The table below lists the minimum direct gap and mean nearest-neighbour distance I have calculated so far for 13 crystals of space group I4_1/amd that contain oxygen, using PBE in SIESTA.

\begin{tabular}{lrr}
\hline
crystal & minimum direct gap (eV) & mean nearest-neighbour distance (Å) \\
\hline
NaLuO2 & 3.8 & 2.26 \\
LiInO2 & 2.1 & 2.21 \\
SnO2 & 1.1 & 2.11 \\
ZrO2 & 4.0 & 2.08 \\
Mn2ZnO4 & 1.0 & 1.95 \\
CaWO4 & 4.2 & 1.90 \\
HfTiO4 & 3.5 & 1.86 \\
CaCrO4 & 2.3 & 1.79 \\
SiO2 & 6.1 & 1.78 \\
ZrSiO4 & 4.6 & 1.73 \\
HfSiO4 & 5.6 & 1.73 \\
YPO4 & 5.9 & 1.69 \\
LuPO4 & 5.8 & 1.69 \\
\hline
\end{tabular}

Broadly, a crystal with a larger mean nearest-neighbour distance has a smaller minimum direct gap in these results. The trend does not hold for NaLuO2 and Mn2ZnO4. Although the mean nearest-neighbour distance of NaLuO2 is larger (2.26 Å compared with 1.95 Å), its minimum direct gap of 3.8 eV is larger than the 1.0 eV of Mn2ZnO4. SiO2 comes out with the largest minimum direct gap in the table, 6.1 eV, while the smallest minimum direct gap, 1.0 eV, belongs to Mn2ZnO4. For the 3 entries that contain silicon, I get a mean minimum direct gap of 5.4 eV. The other crystals give a mean of 3.4 eV. Although CaCrO4 (1.79 Å) and SiO2 (1.78 Å) are nearly equal in mean nearest-neighbour distance, they differ clearly in minimum direct gap, with 2.3 eV and 6.1 eV respectively.